Calculations with PBE+U in VASP 6.6.1 gave the band gap on the k-point mesh and maximum atomic spin moment listed here for 9 crystals of four elements. Zero stands for any gap under 0.1 eV.

| crystal | gap on the k-point mesh (eV) | max. spin moment of an atom (μB) |
|---|---|---|
| CsNaNiO2 (C2/m) | 2.2 | 1.60 |
| BaGd2PdO5 (P4/mbm) | 2.1 | 6.84 |
| Y2CrCoO6 (P2_1/c) | 1.1 | 2.90 |
| Gd5Zn3Au9Si4 (P-6) | 0.0 | 6.92 |
| Cs2VMo3O12 (C2) | 1.5 | 0.98 |
| EuGe2SnP3 (Pmc2_1) | 0.0 | 6.74 |
| FePbPO5 (C2/m) | 1.9 | 4.26 |
| Sr2LaCr3O8 (P4/mmm) | 0.0 | 2.84 |
| NaFe2Ge3O9 (P-1) | 2.1 | 4.28 |

Sorting the crystals by band gap on the k-point mesh reveals no clear pattern in the maximum atomic spin moment. Whether each of these crystals can be made is not shown by such calculations. Some exist only on paper.